Below are gap between filled and empty levels and maximum atomic spin moment for 8 oxygen vacancies. They come from calculations with PBEsol, carried out in VASP.

```
crystal      crystal structure                                                    defect  gap between filled and empty levels (eV)  max. spin moment of an atom (μB)
MgCoO2                      Pc       O vacancy (next to 3 Co and 1 Mg), cell of 31 atoms                                       0.2                               2.3
Li2V2MnFeO8               C2/m  O vacancy (next to 1 Fe, 1 Li and 1 V), cell of 41 atoms                                       0.0                               4.2
MgV2O6                    C2/m                 O vacancy (2-fold site), cell of 26 atoms                                       0.2                               1.4
Sr2TiMnO6                Fm-3m                               O vacancy, cell of 39 atoms                                       0.0                               3.2
Hf2TiVO8                    Pm                 O vacancy (site 1 of 8), cell of 23 atoms                                       0.1                               1.0
K6MnO4                  P6_3mc                 O vacancy (8-fold site), cell of 43 atoms                                       0.0                               4.1
MnAl2O4                 spinel                               O vacancy, cell of 27 atoms                                       1.1                               4.3
Mn2FeCuO6                   R3                 O vacancy (3-fold site), cell of 39 atoms                                       0.0                               3.6
```

The maximum atomic spin moment is largest for the O vacancy in MnAl2O4, with 4.3 μB, and smallest for the O vacancy in Hf2TiVO8, with 1.0 μB. Sorting by maximum atomic spin moment does not bring the gaps between filled and empty levels into any recognisable order. The mean maximum atomic spin moment is 3.9 μB for the 5 crystals that contain manganese and 1.6 μB for the rest.